## Results for crystals of space group R-3: effective hole mass, volume per atom and band gap

The following table gives the effective hole mass, volume per atom and band gap of 11 crystals of space group R-3. Every value in it was calculated with PBE in VASP 6.6.1.

```
crystal    hole mass (mₑ)  volume per atom (Å³)  band gap (eV)
Tl6WO6               0.62                24.197            1.7
Ba2TaPS6             0.18                23.145            0.6
CaLi3MnP3            1.35                18.197            0.5
La2HfPbO6            0.96                16.561            2.6
KTaO3                2.31                15.772            4.5
La4Zr3O12            1.18                14.051            4.0
CaCdC2O6             2.15                12.385            3.4
TaAg2SbO6            1.95                12.337            1.6
ZrCdB2O6             1.24                11.348            3.8
LuScB2O6             1.46                10.948            4.4
Y2AlGaO6             1.07                10.873            4.7
```

If we sort the table by volume per atom, Y2AlGaO6 comes at one end with 10.873 Å³ and Tl6WO6 at the other with 24.197 Å³. If I compare two crystals from the table, the one with the larger volume per atom more often than not has the smaller band gap. Compare KTaO3 and TaAg2SbO6. The volume per atom is 15.772 Å³ for KTaO3 and 12.337 Å³ for TaAg2SbO6, the band gap 4.5 eV and 1.6 eV. Here the crystal with the larger volume per atom has the larger band gap, contrary to the trend. The volume per atom hardly separates CaCdC2O6 from TaAg2SbO6, at 12.385 Å³ and 12.337 Å³, while the band gap does, at 3.4 eV and 1.6 eV.